We report the Fermi velocity and density of states near the Fermi level of 10 crystals of space group P4mm. Each value was calculated with PBEsol, as implemented in VASP.

| crystal | mean Fermi velocity (×10⁵ m/s) | DOS within 0.2 eV of the Fermi level (states/eV per atom) |
|---|---|---|
| Al2CuPt | 8.0 | 0.334 |
| CuPO2 | 6.2 | 0.261 |
| FeNiAgPb | 2.7 | 1.033 |
| NiIrRuGe | 2.8 | 1.083 |
| Zr2ZnPt | 4.2 | 0.606 |
| TiVMnNi | 2.2 | 1.256 |
| TaNbW2 | 7.2 | 0.596 |
| CoCuAg2 | 2.9 | 0.870 |
| NiIrSi2 | 4.3 | 0.410 |
| AlNiCuAg | 7.0 | 0.388 |

The Fermi velocity mostly decreases as the density of states near the Fermi level increases. The trend does not hold for TaNbW2 and CuPO2. Although the density of states near the Fermi level of TaNbW2 is higher (0.596 states/eV per atom compared with 0.261 states/eV per atom), its Fermi velocity is higher, at 7.2 ×10⁵ m/s against 6.2 ×10⁵ m/s. Values of the density of states near the Fermi level lie between 0.261 states/eV per atom, for CuPO2, and 1.256 states/eV per atom, for TiVMnNi.